Elemental crystals: Poisson's ratio, transverse speed of sound and shear modulus

The table below gives the Poisson's ratio, transverse speed of sound and shear modulus of 11 elemental crystals, calculated with LDA in CP2K 2026.2.

\begin{tabular}{lrrr}
\hline
crystal & Poisson's ratio & transverse speed of sound (km/s) & shear modulus (GPa) \\
\hline
Cu (fcc) & 0.35 & 2.5 & 61.7 \\
Te (P3\_121) & 0.24 & 1.9 & 25.0 \\
Ag (hcp) & 0.37 & 1.9 & 38.8 \\
As (bcc) & 0.35 & 2.2 & 33.0 \\
Si (C2/m) & 0.24 & 5.0 & 56.4 \\
Ag (P6\_3/mmc) & 0.37 & 1.9 & 37.7 \\
V (bcc) & 0.44 & 1.9 & 25.6 \\
C (diamond) & 0.07 & 12.3 & 550.6 \\
Ge (P6\_3/mmc) & 0.20 & 3.1 & 53.9 \\
Si (Ia-3) & 0.21 & 5.1 & 67.8 \\
Si (Cmcm) & 0.25 & 4.7 & 49.5 \\
\hline
\end{tabular}

The highest shear modulus in the table belongs to C, at 550.6 GPa, and the lowest to Te, at 25.0 GPa. As a rule, the transverse speed of sound is higher where the shear modulus is higher, though the trend is not strict. One exception is Cu. Its shear modulus of 61.7 GPa is higher than the 49.5 GPa of Si (Cmcm), but its transverse speed of sound, 2.5 km/s, is lower than that of Si (Cmcm), 4.7 km/s.